**Computed minimum direct gaps of crystals that contain magnesium**

Below you will find minimum direct gaps of 7 crystals that contain magnesium. The numbers come from B3LYP calculations run in the unnamed code. All structures used here come from an earlier relaxation with PBEsol. Keep in mind that the mean atomic mass is taken from the formula rather than calculated.

| crystal | mean atomic mass (u) | minimum direct gap (eV) |
|---|---|---|
| MgPb3Te2Se2 (R3m) | 132.4 | 1.50 |
| MgHg4S5 (I-4m2) | 98.7 | 1.23 |
| Mg3HgTe3S (Pmm2) | 86.0 | 2.32 |
| MgZn3S4 (P3m1) | 43.6 | 3.89 |
| MgGaInO4 (R3m) | 39.0 | 4.20 |
| MgZnO2 (P3m1) | 30.4 | 3.75 |
| Mg3Zn2O5 (I4/mmm) | 28.4 | 5.32 |

For minimum direct gap, the range runs from 1.23 eV for MgHg4S5 up to 5.32 eV for Mg3Zn2O5. Sorting by minimum direct gap mostly sorts by mean atomic mass in reverse: crystals with a larger minimum direct gap generally show a lower mean atomic mass. MgPb3Te2Se2 goes against this: its minimum direct gap is larger than that of MgHg4S5 (1.50 eV against 1.23 eV), yet its mean atomic mass is higher (132.4 u against 98.7 u). Crystals that contain oxygen (3 of them) average 4.42 eV in minimum direct gap, compared with 2.23 eV for the remainder.